**Distance to the site's neighbours and change in volume per atom across gold-doped crystals**

The table lists the distance to the site's neighbours and change in volume per atom of 10 gold-doped crystals, which we calculate with PBEsol in VASP.

```
crystal    crystal structure                      defect  mean distance to neighbours (Å)  change in volume (%)
CdHgSeS                  R3m  Au-doped, cell of 28 atoms                           2.5156                  −0.9
PtO                 P4_2/mmc  Au-doped, cell of 32 atoms                           2.1812                   1.0
AgSbO3                 Fd-3m  Au-doped, cell of 40 atoms                           2.5442                   0.0
WO3                   P4/nmm  Au-doped, cell of 32 atoms                           1.9411                  −0.6
ZnSnSb2                I-42d  Au-doped, cell of 32 atoms                           2.6457                   0.2
PdSe2                   Pa-3  Au-doped, cell of 24 atoms                           2.6799                   1.7
Ba2CuHgO4             P4/mmm  Au-doped, cell of 32 atoms                           2.0221                   3.0
FeAl2O4               spinel  Au-doped, cell of 28 atoms                           2.1457                   2.8
Al6Ag                    R-3  Au-doped, cell of 28 atoms                           2.8437                  −0.3
LaZnAgAs2               P3m1  Au-doped, cell of 30 atoms                           2.6135                  −0.1
```

Au-doped Al6Ag has the largest distance to the site's neighbours in the table (2.8437 Å), and Au-doped WO3 has the smallest distance to the site's neighbours (1.9411 Å). We find no clear connection between the distance to the site's neighbours and the change in volume per atom of these crystals. For the 5 crystals that contain oxygen, we find a mean distance to the site's neighbours of 2.1669 Å. The remaining crystals average 2.6597 Å. The change in volume per atom separates Au-doped PtO (1.0 %) clearly from Au-doped FeAl2O4 (2.8 %), even though their values of distance to the site's neighbours are nearly equal at 2.1812 Å and 2.1457 Å.